Crystals that contain cobalt compared by density and volume per atom

We calculated the density and volume per atom of 16 crystals that contain cobalt with SevenNet-l3i5, running the calculations in SevenNet. The table gathers the results. Note the difference in origin: the mean atomic mass follows from the formula, not from the calculations.

```
crystal,structure,density (g/cm³),mean atomic mass (u),volume per atom (Å³)
CoW,R-3m,14.99,121.4,13.444
Hf2MnCo,P4/mmm,12.43,117.7,15.729
TaCo2Cu,P4/mmm,12.07,90.6,12.459
CoRh,P4/mmm,10.74,80.9,12.511
MnCo3,Cu3Au type,9.12,57.9,10.543
CoSn,P6/mmm,8.59,88.8,17.169
CoRuSiGe,P2_1,8.34,65.2,12.979
TiInCo2N,P4/mmm,7.93,58.9,12.331
Co2Ru2Si3Ge,Pm,7.53,59.6,13.145
CoRuSi2,P2_1,7.38,54.0,12.157
CdCoO3,cubic perovskite,6.83,43.9,10.659
Co2WTeO8,P2,6.73,46.4,11.458
FeCoSi2,P2_1,6.48,42.7,10.948
Al3Co4Si,R3,6.00,43.1,11.925
Al2CoNi,P4/mmm,5.98,42.9,11.909
CaCoO2,P4/mmm,4.45,32.8,12.216
```

- A crystal with a larger volume per atom will, more often than not, also have a higher mean atomic mass.
- CaCoO2 and MnCo3 run against this tendency. CaCoO2 has the larger volume per atom of the two (12.216 Å³ and 10.543 Å³), while its mean atomic mass is lower (32.8 u and 57.9 u).
- Start by finding the ends of the range. CoSn has the largest volume per atom in the table, 17.169 Å³, and MnCo3 has the smallest volume per atom, 10.543 Å³.